## Calculated c-axis product of resistivity and mean free path, c-axis Drude plasma energy and elastic constant C11 of crystals that contain indium

Using the unnamed code with PBEsol, the c-axis product of resistivity and mean free path, c-axis Drude plasma energy and elastic constant C11 were computed for 8 crystals that contain indium. The table below summarises the results.

<table>
<tr><th>crystal</th><th>structure</th><th>c-axis product of resistivity and mean free path (×10⁻¹⁶ Ω m²)</th><th>c-axis Drude plasma energy (eV)</th><th>C11 (GPa)</th></tr>
<tr><td>In2Ni3Sn</td><td>P-6m2</td><td>7.184</td><td>7.1</td><td>201.3</td></tr>
<tr><td>InAg2Au</td><td>P-6m2</td><td>12.464</td><td>7.1</td><td>127.5</td></tr>
<tr><td>In2Au2Sn</td><td>P-3m1</td><td>11.311</td><td>7.3</td><td>83.0</td></tr>
<tr><td>In2Rh</td><td>I4/mcm</td><td>14.708</td><td>5.1</td><td>137.7</td></tr>
<tr><td>InAg2Sn</td><td>P4/mmm</td><td>10.061</td><td>8.1</td><td>97.5</td></tr>
<tr><td>InCuPd2</td><td>P3m1</td><td>15.230</td><td>5.1</td><td>169.5</td></tr>
<tr><td>In2Ni2Au</td><td>P3m1</td><td>17.077</td><td>4.2</td><td>186.0</td></tr>
<tr><td>In2Ag2SnSb</td><td>P-4m2</td><td>12.450</td><td>6.5</td><td>73.1</td></tr>
</table>

The table showed a tendency for the c-axis Drude plasma energy to be lower in crystals where the c-axis product of resistivity and mean free path was larger. One exception was In2Au2Sn, whose c-axis product of resistivity and mean free path of 11.311 ×10⁻¹⁶ Ω m² was larger than the 7.184 ×10⁻¹⁶ Ω m² of In2Ni3Sn, while its c-axis Drude plasma energy, 7.3 eV, was higher than that of In2Ni3Sn, 7.1 eV. No crystal in the table exceeded In2Ni2Au in c-axis product of resistivity and mean free path (17.077 ×10⁻¹⁶ Ω m²), and none fell below In2Ni3Sn (7.184 ×10⁻¹⁶ Ω m²). For the 4 crystals in the table that contain tin, the c-axis product of resistivity and mean free path averaged 10.252 ×10⁻¹⁶ Ω m². The remaining crystals averaged 14.870 ×10⁻¹⁶ Ω m².